Mean nearest-neighbour distance and density across crystals of space group R3m

Here are the mean nearest-neighbour distance and density of 6 crystals of space group R3m, as obtained from r2SCAN calculations with VASP 6.6.1. The mean atomic mass is given by the composition, so it does not come out of the calculations.

| crystal | mean nearest-neighbour distance (Å) | density (g/cm³) | mean atomic mass (u) |
|---|---|---|---|
| Ga4InSbP4 | 2.404 | 4.6 | 64 |
| Y2ZnP2Br2 | 2.555 | 4.0 | 66 |
| Ga5SbAs4 | 2.469 | 5.3 | 77 |
| Ga3In2Sb5 | 2.701 | 5.5 | 105 |
| Re3MoTe4S4 | 2.497 | 8.2 | 108 |
| LaY | 3.614 | 5.4 | 114 |

There is a tendency for the density to be higher where the mean atomic mass is higher. The trend breaks for Y2ZnP2Br2 and Ga4InSbP4. Although Y2ZnP2Br2 has the higher mean atomic mass of the two (66 u and 64 u), its density is lower, at 4.0 g/cm³ against 4.6 g/cm³. Density is mean atomic mass divided by volume per atom. For Y2ZnP2Br2 the mean atomic mass is higher than for Ga4InSbP4, but the volume per atom is 27.56 Å³ against 22.95 Å³, and that is enough to make Y2ZnP2Br2 the less dense crystal. Re3MoTe4S4 has the highest density in the table at 8.2 g/cm³, and Y2ZnP2Br2 the lowest density at 4.0 g/cm³.